Here we compare 12 crystals of space group P4mm in terms of their density, mean nearest-neighbour distance and elastic constant C12. The values were computed with PBEsol, using the unnamed code.

```
crystal      density (g/cm³)  mean nearest-neighbour distance (Å)  C12 (GPa)
ZrTaNb2N4               9.88                                 2.20      285.7
TaWMo2N2               13.55                                 2.14      270.9
HfTi2MoN4               8.82                                 2.09      270.3
TaCuRhRu               13.32                                 2.61      245.5
TiNbCN                  6.77                                 2.15      244.3
TiCo3Rh3Mo             10.49                                 2.54      199.2
TiAlPt2                12.51                                 2.58      189.8
ZrTaNbRu3              11.57                                 2.71      154.4
TiAlAg2                 7.47                                 2.78       73.7
Th2BiIO2               10.47                                 2.69       58.4
Ca2In3As3               5.84                                 2.97       48.3
Sr2Li2SeSF2             3.94                                 2.46       18.7
```

There is a general tendency for the elastic constant C12 to be lower where the mean nearest-neighbour distance is larger. A counterexample is provided by ZrTaNbRu3 and Sr2Li2SeSF2. With a mean nearest-neighbour distance of 2.71 Å, ZrTaNbRu3 lies above Sr2Li2SeSF2 at 2.46 Å, but its elastic constant C12, at 154.4 GPa, is higher than the 18.7 GPa found for Sr2Li2SeSF2.